**Results for crystals of three elements: volume per atom and density**

For 17 crystals of three elements, the volume per atom and density were calculated with optB86b-vdW, using VASP 6.6.1, and are summarised in the table.

```
crystal   structure  volume per atom (Å³)  density (g/cm³)
Mn3SnC        Pm-3m                 11.60              8.5
BaInP        I4_1md                 29.95              5.2
TaAl2Cu      I4/mmm                 15.39              8.0
W2Te3Se        P3m1                 24.15              9.5
WSiC2          P3m1                 11.59              8.4
WAsBr         P-6m2                 20.17              9.3
ZrSiO4        F-43m                 23.63              2.1
B3As2N         P3m1                 11.34              4.8
GaInN2          R3m                 13.64              6.5
NbWSi4       P4/mmm                 14.14              7.6
FeNiPt         P3m1                 12.88             13.3
Sc3Al2N5     I4/mmm                 10.30              4.2
WSnS4         P-3m1                 20.09              5.9
Al2CuPt3     P4/mmm                 14.16             13.7
In5As4P       I-4m2                 28.35              5.3
Fe3SnC        Pm-3m                 11.08              8.9
Ta2Al5Rh     P4/mmm                 15.71              7.9
```

For BaInP, a volume per atom of 29.95 Å³ is obtained, the largest in the table. The smallest, 10.30 Å³, is obtained for Sc3Al2N5. Within this set, the density cannot be inferred from the volume per atom, as no clear relation between them is seen. The relation used is density = mean atomic mass / volume per atom. In units of u and Å³, the quotient times 1.6605 gives the density in g/cm³.